### Computed ionisation energy and band gap across films that contain rubidium

Calculations with HSE06@PBE in GPAW 26.7.0 gave the ionisation energy and band gap shown here. The set covers 9 films that contain rubidium. The input structures had been relaxed with PBEsol first.

```
crystal       crystal structure                    film  ionisation energy (eV)  band gap (eV)
Rb2Se(111)         antifluorite                  13.8 Å                    3.71            2.6
RbAuTe(001)                Pmma                  14.4 Å                    3.88            1.5
RbBSe3(010)              P2_1/c                   6.1 Å                    4.39            2.8
RbLiS(100)               P4/nmm                  10.9 Å                    4.62            3.2
Rb2S3(100)               Cmc2_1                   7.4 Å                    5.15            2.8
Rb2IBr(110)              P4/mmm                  10.6 Å                    6.41            5.0
RbGeCl3(100)             P2_1/m                  10.9 Å                    6.54            4.7
RbKCl2(110)                   –  9 Å, Rb at the surface                    6.65            5.6
RbInBr4(010)             P2_1/c                   7.2 Å                    7.31            3.8
```

The ionisation energy spans from 3.71 eV for Rb2Se(111) to 7.31 eV for RbInBr4(010). In most cases, where the ionisation energy is higher, the band gap is larger. Not all pairs follow the trend. RbInBr4(010) has a higher ionisation energy than Rb2IBr(110) (7.31 eV vs. 6.41 eV). Its band gap is smaller, though: 3.8 eV vs. 5.0 eV.